## Point defects in crystals that contain selenium: maximum shift of a host atom and outward shift of the neighbours

We calculated the maximum shift of a host atom and outward shift of the neighbours of 7 point defects in crystals that contain selenium with MACE-MPA-0, using MACE. The results are listed below.

\begin{tabular}{lrrrr}
\hline
crystal & crystal structure & defect & max. shift of a host atom (Å) & mean outward shift of neighbours (Å) \\
\hline
SnSe & rock salt & Sn-on-Se antisite, cell of 32 atoms & 0.008 & 0.01 \\
Cr2CdSe4 & spinel & Cd vacancy, cell of 27 atoms & 0.073 & -0.06 \\
CdPbTeSe & R3m & Te-on-Se antisite, cell of 28 atoms & 0.134 & 0.10 \\
Rh3Pb2Se2 & R-3m & Rh-on-Pb antisite (8-fold site), cell of 28 atoms & 0.138 & -0.07 \\
Bi2Se3 & – & Bi vacancy, sheet, cell of 34 atoms & 0.140 & 0.00 \\
Mg2Cd2TeSe3 & P3m1 & Cd vacancy (next to 4 Se), cell of 31 atoms & 0.209 & -0.17 \\
VSeO4 & P2\_1/c & O vacancy (next to 1 Se and 2 V), cell of 47 atoms & 0.228 & 0.07 \\
\hline
\end{tabular}

Of all entries, the O vacancy in VSeO4 has the largest maximum shift of a host atom (0.228 Å) and the Sn-on-Se antisite in SnSe the smallest maximum shift of a host atom (0.008 Å). In this table the maximum shift of a host atom and the outward shift of the neighbours show no clear relation.